Crystals that contain tungsten: Fermi velocity, density of states near the Fermi level, density and mean nearest-neighbour distance

Calculations with PBE, run in VASP 6.6.1, supplied the Fermi velocity, density of states near the Fermi level, density and mean nearest-neighbour distance of the 10 crystals that contain tungsten collected in the table below.

| crystal | mean Fermi velocity (×10⁵ m/s) | DOS within 0.2 eV of the Fermi level (states/eV per atom) | density (g/cm³) | mean nearest-neighbour distance (Å) |
|---|---|---|---|---|
| WP (wurtzite) | 4.38 | 0.7 | 10.9 | 2.400 |
| WP (P6_3/mmc) | 4.01 | 1.0 | 9.9 | 2.363 |
| WMoN2 (Imm2) | 5.76 | 0.5 | 12.4 | 2.174 |
| TiW3 (P2/m) | 3.94 | 0.9 | 15.5 | 2.723 |
| TaWC2 (P3m1) | 3.71 | 0.6 | 11.9 | 2.040 |
| WMo (P2_1/m) | 7.15 | 0.5 | 14.5 | 2.746 |
| AlWMo (Imm2) | 4.84 | 0.6 | 10.8 | 2.679 |
| NbW (Cmme) | 5.91 | 0.6 | 13.5 | 2.760 |
| ReW3 (R-3m) | 6.38 | 0.7 | 19.5 | 2.729 |
| AlWCN (P3m1) | 3.94 | 0.2 | 8.2 | 1.968 |

At one end of the range stands WMo, whose Fermi velocity of 7.15 ×10⁵ m/s is the highest here. At the other end is TaWC2, with 3.71 ×10⁵ m/s. Broadly speaking, a larger mean nearest-neighbour distance goes hand in hand with a higher Fermi velocity in this table. Not every crystal follows suit. Although TiW3 exceeds WMoN2 in mean nearest-neighbour distance, with 2.723 Å against 2.174 Å, its Fermi velocity of 3.94 ×10⁵ m/s is lower than that of WMoN2, which is 5.76 ×10⁵ m/s. A near tie in mean nearest-neighbour distance (2.723 Å for TiW3, 2.729 Å for ReW3) does not carry over to the Fermi velocity, which is 3.94 ×10⁵ m/s for TiW3 and 6.38 ×10⁵ m/s for ReW3. Among the 3 entries that contain molybdenum, the mean Fermi velocity is 5.92 ×10⁵ m/s, while for the others it is 4.61 ×10⁵ m/s. PBE usually gives volumes slightly larger than measured ones, and therefore densities that are slightly too low.